**Calculated Fermi velocity and density of states near the Fermi level for crystals that contain silicon**

This table gives the Fermi velocity and density of states near the Fermi level of 6 crystals that contain silicon. The values are results of calculations with r2SCAN+SOC in VASP. The geometries were not relaxed with the same method. They had been relaxed with r2SCAN in advance.

| crystal | structure | mean Fermi velocity (×10⁵ m/s) | DOS within 0.2 eV of the Fermi level (states/eV per atom) |
|---|---|---|---|
| ZrSiGe2 | P-4m2 | 3.08 | 0.4 |
| HfSiGe2 | P-4m2 | 3.18 | 0.3 |
| WMoSiC | Pmm2 | 3.71 | 0.5 |
| TaMoSi2 | R-3m | 3.88 | 0.8 |
| TaWSi2 | R-3m | 4.65 | 0.7 |
| NbSi2 | I4/mmm | 7.34 | 0.3 |

In this table, the Fermi velocity and the density of states near the Fermi level show no clear relation.